Point defects in crystals that contain hafnium: distance to the site's neighbours, change in volume per atom and substitution energy

The table below lists distance to the site's neighbours, change in volume per atom and substitution energy for 10 point defects in crystals that contain hafnium, all calculated with PBE in the unnamed plane-wave code.

| crystal | crystal structure | defect | mean distance to neighbours (Å) | change in volume (%) | substitution energy (eV) |
|---|---|---|---|---|---|
| HfGe2Sn | R3m | Ga-doped, cell of 28 atoms | 2.54 | -1.62 | -0.3 |
| HfSi | Pnma | Zr-doped, cell of 32 atoms | 2.77 | 0.21 | -0.3 |
| HfTi3 | P4/mmm | V-doped, cell of 32 atoms | 3.00 | -1.30 | 0.3 |
| HfTiSbP | P6_3mc | As-doped, cell of 32 atoms | 2.61 | 0.75 | 0.8 |
| HfTi2N3 | P2/m | C-doped, cell of 24 atoms | 2.15 | 0.60 | 1.3 |
| Zr7HfN8 | C2/m | Nb-doped, cell of 32 atoms | 2.30 | -0.68 | 1.5 |
| HfTiSi2 | P2_1/m | Mn-doped, cell of 32 atoms | 2.63 | -1.32 | 1.9 |
| ZrHfC2 | R-3m | Mo-doped, +1% biaxial strain in the (0001) plane, cell of 32 atoms | 2.28 | -0.84 | 2.0 |
| Zr3HfO8 | Pmm2 | Y-doped, cell of 48 atoms | 2.25 | 0.97 | 2.2 |
| MgHfSi2O7 | C2 | Al-doped, cell of 44 atoms | 1.99 | -1.59 | 2.9 |

There is a general tendency for a larger distance to the site's neighbours to come with a lower substitution energy. Not every pair follows it. For Mn-doped HfTiSi2 the distance to the site's neighbours is 2.63 Å and for Ga-doped HfGe2Sn it is 2.54 Å, but the substitution energy of Mn-doped HfTiSi2 (1.9 eV) is higher than that of Ga-doped HfGe2Sn (-0.3 eV). Of all crystals in the table, V-doped HfTi3 has the largest distance to the site's neighbours (3.00 Å) and Al-doped MgHfSi2O7 the smallest distance to the site's neighbours (1.99 Å).

The defect energies listed are for neutral defects, with the pure elements as the source and sink of atoms.